## Point defects in crystals that contain oxygen and their calculated maximum atomic spin moment and maximum gap near the Fermi level

Listed in this table are 6 point defects in crystals that contain oxygen, together with their maximum atomic spin moment and maximum gap near the Fermi level. All values were calculated with RPBE using SIESTA 5.4.2.

```
crystal    crystal structure                                            defect  max. spin moment of an atom (μB)  max. gap near the Fermi level (eV)
Si5P6O25                 R-3        Si vacancy (site 3 of 3), cell of 35 atoms                             0.686                                 5.1
Sr2ZrSnO6               I4/m                      Sr vacancy, cell of 29 atoms                             0.182                                 3.3
Zr3HfO8                 Pmm2                        Bi-doped, cell of 24 atoms                             0.142                                 3.3
CaCdH4O4                   –  H vacancy (site 1 of 2), sheet, cell of 19 atoms                             0.846                                 2.5
Ta2O5                   Pbam                 Ta interstitial, cell of 29 atoms                             0.731                                 1.8
SnO2                P4_2/mnm                         V-doped, cell of 24 atoms                             0.947                                 0.6
```

The largest maximum atomic spin moment in the table belongs to V-doped SnO2 (0.947 μB). The smallest is that of Bi-doped Zr3HfO8 (0.142 μB). Crystals with a larger maximum gap near the Fermi level tend, on the whole, to have a smaller maximum atomic spin moment. The tendency does not hold for the Si vacancy in Si5P6O25 and Bi-doped Zr3HfO8. With a maximum gap near the Fermi level of 5.1 eV, the Si vacancy in Si5P6O25 lies above Bi-doped Zr3HfO8 at 3.3 eV, yet the maximum atomic spin moment of the Si vacancy in Si5P6O25 is larger, with 0.686 μB against 0.142 μB.